Calculations with HSE06 in VASP give the band gap and formation energy of the 17 crystals of space group I-42m listed below. Mean atomic masses are given by the formula of each crystal and are not results of the calculations.

| crystal | band gap (eV) | mean atomic mass (u) | formation energy (eV/atom) |
|---|---|---|---|
| In4GeSb2Te | 0.30 | 113 | -0.22 |
| GaAgHg2Te4 | 0.55 | 136 | -0.34 |
| CdAg2GeTe4 | 0.57 | 114 | -0.27 |
| In4GeP2Te | 0.58 | 90 | -0.24 |
| CdAg2SnTe4 | 0.61 | 120 | -0.32 |
| Ga2CdGeAs4 | 0.81 | 78 | -0.31 |
| MgAg2GeTe4 | 0.82 | 103 | -0.37 |
| AlAuHg2S4 | 0.97 | 94 | -0.45 |
| NbCu3S4 | 1.29 | 51 | -0.64 |
| AlGaAg2S4 | 2.24 | 55 | -0.73 |
| AlCd2AgS4 | 2.50 | 61 | -0.82 |
| Zn2GaAgS4 | 2.69 | 55 | -0.78 |
| Al4CN2O | 3.03 | 20 | -1.43 |
| ZrSn3O8 | 3.59 | 48 | -2.07 |
| Zr3SnO8 | 5.63 | 43 | -3.12 |
| Li3VO4 | 5.83 | 17 | -2.47 |
| Li3PO4 | 8.00 | 14 | -2.54 |

The largest band gap belongs to Li3PO4 (8.00 eV), the smallest band gap to In4GeSb2Te (0.30 eV). Crystals with a higher formation energy mostly have a smaller band gap. In4GeP2Te and GaAgHg2Te4 go against the tendency. With -0.24 eV/atom against -0.34 eV/atom, the formation energy of In4GeP2Te is higher, while its band gap, 0.58 eV, is larger than that of GaAgHg2Te4, 0.55 eV. A mean band gap of 5.22 eV holds for the 5 crystals that contain oxygen, against 1.16 eV for the rest.